### Density and electronic permittivity for crystals of four elements

For 8 crystals of four elements, the table gives the density and electronic permittivity, as calculated with r2SCAN in the unnamed code.

\begin{tabular}{lrrr}
\hline
crystal & structure & density (g/cm³) & electronic relative permittivity \\
\hline
Zn4SiSnO8 & F-43m & 5.99 & 4.09 \\
MgCdTeS & Cm & 4.30 & 5.47 \\
Ag2AsPN4 & I-4 & 6.60 & 5.99 \\
AuCSN & R3m & 4.99 & 4.75 \\
Al2Ga4P5N & C2 & 3.77 & 8.71 \\
ZrTiCo2P2 & P-4m2 & 6.18 & 16.90 \\
Li2YSbTe4 & P2/m & 5.27 & 11.04 \\
Sr2NbInO6 & Fm-3m & 5.82 & 4.24 \\
\hline
\end{tabular}

Sorting by density gives no clear order in the electronic permittivity. The highest density belongs to Ag2AsPN4, at 6.60 g/cm³. The lowest belongs to Al2Ga4P5N, at 3.77 g/cm³.